## Table of lattice parameter a, heat capacity at 300 K, entropy at 298 K and Poisson's ratio for crystals with the fcc structure

Calculated values of lattice parameter a, heat capacity at 300 K, entropy at 298 K and Poisson's ratio for 8 crystals with the fcc structure follow. Method: PBEsol, program: VASP 6.6.1.

| crystal | a (Å) | isobaric heat capacity at 300 K (J/(K·mol of atoms)) | entropy at 298 K (J/(K·mol of atoms)) | Poisson's ratio |
|---|---|---|---|---|
| Li | 4.3112 | 23.5 | 27 | 0.32 |
| Pt | 3.9169 | 25.8 | 41 | 0.39 |
| Ca | 5.4550 | 25.6 | 42 | 0.30 |
| Zr | 4.4660 | 25.5 | 43 | 0.35 |
| Y | 4.9702 | 25.7 | 45 | 0.25 |
| Au | 4.0806 | 25.7 | 48 | 0.43 |
| Pb | 4.9349 | 26.4 | 62 | 0.38 |
| Ba | 6.1580 | 26.2 | 63 | 0.26 |

Where the entropy at 298 K is higher, the heat capacity at 300 K is usually higher too. Counterexample: Zr, entropy at 298 K 43 J/(K·mol of atoms), heat capacity at 300 K 25.5 J/(K·mol of atoms), against Pt, entropy at 298 K 41 J/(K·mol of atoms), heat capacity at 300 K 25.8 J/(K·mol of atoms). The entropy at 298 K is higher for Zr, the heat capacity at 300 K lower. The heat capacity at 300 K ranges from 23.5 J/(K·mol of atoms) for Li to 26.4 J/(K·mol of atoms) for Pb.